**Band gap and effective electron mass for a set of crystals that contain tin**

This table collects calculated band gap and effective electron mass for 7 crystals that contain tin. The calculations were carried out in GPAW with PBEsol+D3. Before these calculations, the structures were relaxed using a different method, PBEsol. The mean atomic mass is fixed by the formula, so it is not one of the calculated results.

```
crystal             band gap (eV)  mean atomic mass (u)  electron mass (mₑ)
Sn4Se3S5 (Cm)                0.45                 72.67                 0.4
SiSn3Se4S4 (P1)              1.58                 69.03                 0.3
RbLaSn2O6 (P4/mmm)           1.34                 55.78                 0.2
Si3SnSe4S4 (P1)              1.66                 53.92                 0.4
SnSiO4 (P2_12_12)            2.48                 35.13                 0.3
Si2GeSnO8 (Immm)             2.46                 31.29                 0.3
Si2GeSnO8 (Cmm2)             2.40                 31.29                 0.3
```

SnSiO4 comes out with the largest band gap in the table, 2.48 eV, whilst Sn4Se3S5 has the smallest band gap, 0.45 eV. The data suggest that the mean atomic mass tends to decrease as the band gap increases, even if not every crystal follows this. SnSiO4 goes against this. Its band gap is larger than that of Si2GeSnO8 (Cmm2) (2.48 eV against 2.40 eV), yet its mean atomic mass is higher (35.13 u against 31.29 u). The 3 crystals that contain sulfur have a mean band gap of 1.23 eV, whereas the others have a mean of 2.17 eV.

It is worth bearing in mind that PBEsol+D3 usually gives band gaps smaller than those measured.